## Maximum zone-centre phonon frequency without LO shift, Fermi velocity and minimum optical phonon frequency of crystals that contain copper

For 7 crystals that contain copper, the maximum zone-centre phonon frequency without LO shift, Fermi velocity and minimum optical phonon frequency were calculated with PBE in the unnamed plane-wave code, and the results are collected below.

| crystal | max. phonon at Γ, no LO shift (cm⁻¹) | mean Fermi velocity (×10⁵ m/s) | min. optical phonon at Γ (cm⁻¹) |
|---|---|---|---|
| NiCu3 (Fm-3m) | 244.71 | 5.6 | 174.43 |
| ZnGaCu2 (P4/mmm) | 203.29 | 11.5 | 90.64 |
| NiCu (P4/mmm) | 270.79 | 2.7 | 187.83 |
| LiZnCu2 (P4/mmm) | 419.52 | 10.2 | 144.75 |
| ZnCu2Ag (Heusler) | 187.36 | 12.2 | 133.19 |
| InNiCu2 (F-43m) | 201.64 | 8.0 | 138.11 |
| AlCu (P4/mmm) | 249.10 | 9.7 | 223.77 |

The minimum optical phonon frequency and the Fermi velocity largely run against each other: a higher minimum optical phonon frequency usually comes with a lower Fermi velocity. One exception is AlCu, which has a higher minimum optical phonon frequency than NiCu3 (223.77 cm⁻¹ against 174.43 cm⁻¹) but a higher Fermi velocity (9.7 ×10⁵ m/s against 5.6 ×10⁵ m/s). A mean Fermi velocity of 5.4 ×10⁵ m/s belongs to the 3 crystals that contain nickel, and one of 10.9 ×10⁵ m/s to all the others.